For 8 crystals with the antifluorite structure, the electron mean free path at 300 K, volume per atom and product of resistivity and mean free path given here were computed at the PBEsol level using the unnamed code.

```
crystal  electron mean free path at 300 K (nm)  volume per atom (Å³)  resistivity × mean free path (×10⁻¹⁶ Ω m²)
Al2Cu                                       25                15.653                                       9.138
Ir2Sb                                       23                18.005                                      10.550
Al2Au                                       19                18.036                                      10.151
Ga2Au                                       11                18.782                                      10.228
Mg2Zn                                       19                21.759                                       9.215
In2Au                                       15                23.244                                      11.105
In2Ag                                       14                23.593                                      10.020
Mg2Cd                                       17                24.696                                       9.977
```

- The largest volume per atom in the table belongs to Mg2Cd (24.696 Å³), and the smallest to Al2Cu (15.653 Å³).
- In general, the volume per atom falls as the electron mean free path at 300 K rises, though not in every case.
- One departure concerns Mg2Cd and Ga2Au. The electron mean free path at 300 K is 17 nm for Mg2Cd and 11 nm for Ga2Au, while the volume per atom is 24.696 Å³ and 18.782 Å³ respectively, so the volume per atom of Mg2Cd is larger despite the longer electron mean free path at 300 K.
- A consistent increase of the volume per atom is seen down the group: Al2Au 18.036 Å³, Ga2Au 18.782 Å³, In2Au 23.244 Å³.